**Results for crystals with the wurtzite structure that contain selenium, density, band gap and lattice parameter a**

Below are density, band gap and lattice parameter a for 6 crystals with the wurtzite structure that contain selenium. Every value comes from rev-vdW-DF2 calculations done in VASP 6.6.1.

```
crystal  density (g/cm³)  band gap (eV)   a (Å)
NiSe                 6.2          0.000  3.6103
BeSe                 4.2          3.229  3.6394
CuSe                 5.8          0.000  3.7626
CdSe                 5.5          0.425  4.3491
GeSe                 4.4          0.802  4.7536
SnSe                 4.8          0.677  5.0665
```

There is a general tendency for a higher density to come with a smaller band gap.